**Computed Debye temperature and lattice parameter a of crystals of the Cu3Au type**

For 12 crystals of the Cu3Au type I computed Debye temperature and lattice parameter a at the EAM level in LAMMPS 22 Jul 2025. The table gives the values.

| crystal | elastic Debye temperature (K) | a (Å) |
|---|---|---|
| CoCu3 | 367.87 | 3.597 |
| Co3Ag | 343.26 | 3.722 |
| CoPt3 | 286.19 | 3.821 |
| FePt3 | 282.58 | 3.819 |
| CuPt3 | 275.32 | 3.818 |
| AgPt3 | 250.96 | 3.920 |
| AlAg3 | 245.75 | 4.071 |
| Ag3Pd | 241.70 | 4.028 |
| AuPd3 | 233.47 | 3.938 |
| AuPt3 | 203.88 | 4.011 |
| NiAu3 | 201.66 | 3.966 |
| Au3Pd | 183.14 | 4.032 |

The highest Debye temperature in the table belongs to CoCu3 (367.87 K), the lowest to Au3Pd (183.14 K). On the whole, a larger lattice parameter a goes with a lower Debye temperature in this table. This does not hold for AlAg3 and NiAu3. Although AlAg3 has the larger lattice parameter a (4.071 Å against 3.966 Å), its Debye temperature of 245.75 K is higher than that of NiAu3, 201.66 K.